Crystals of four elements: elastic constant C11, elastic constant C13 and band gap

The table covers 6 crystals of four elements. Each row gives the elastic constant C11, elastic constant C13 and band gap as calculated with r2SCAN in the unnamed code.

| crystal | C11 (GPa) | C13 (GPa) | band gap (eV) |
|---|---|---|---|
| K3NaSe2O8 (P-3m1) | 63.6 | 13 | 4.70 |
| ScAlIn2O6 (P-6m2) | 286.1 | 120 | 2.86 |
| ScZn4InO7 (P6_3/mmc) | 237.7 | 96 | 1.78 |
| Ca4BiPO (I4mm) | 112.5 | 25 | 1.44 |
| TiTaCN (P4/mmm) | 568.7 | 137 | 0.00 |
| TiNb3C2N2 (P-6m2) | 566.8 | 153 | 0.00 |

The band gap and the elastic constant C11 tend to move in opposite directions in this table. Compare ScAlIn2O6 with Ca4BiPO: at 2.86 eV against 1.44 eV, the band gap of ScAlIn2O6 is larger, while its elastic constant C11 of 286.1 GPa is higher than the 112.5 GPa of Ca4BiPO. Calculations of this kind do not show whether all of these crystals can be made, and some of them exist only on paper.